# Calculated defect formation energy and gap between filled and empty levels for point defects in crystals that contain nitrogen

The table below lists the defect formation energy and gap between filled and empty levels of 6 point defects in crystals that contain nitrogen, all calculated with r2SCAN in GPAW.

| crystal | crystal structure | defect | defect formation energy (eV) | gap between filled and empty levels (eV) |
|---|---|---|---|---|
| AlBN2 | P3m1 | N-on-Al antisite, cell of 36 atoms | 7.3 | 2.4 |
| BN | wurtzite | B interstitial, cell of 49 atoms | 14.5 | 1.2 |
| AlIn5N6 | P3m1 | In vacancy (site 2 of 5), cell of 35 atoms | 6.5 | 0.2 |
| AlIn2N3 | P3m1 | N vacancy (next to 3 Al and 1 In), cell of 23 atoms | 3.8 | 0.0 |
| MgSnN2 | R3m | N vacancy (next to 1 Mg and 3 Sn), cell of 27 atoms | 2.0 | 0.0 |
| Hf3N4 | I-43d | H interstitial, cell of 29 atoms | 2.5 | 0.0 |

As a rule of thumb for this table, the defect formation energy is higher in crystals whose gap between filled and empty levels is larger. The N-on-Al antisite in AlBN2 and the B interstitial in BN go against this. Although the N-on-Al antisite in AlBN2 has the larger gap between filled and empty levels of the two, 2.4 eV against 1.2 eV, its defect formation energy is lower, 7.3 eV against 14.5 eV.

Each defect is neutral, and its energy is computed for atoms exchanged with the pure elements.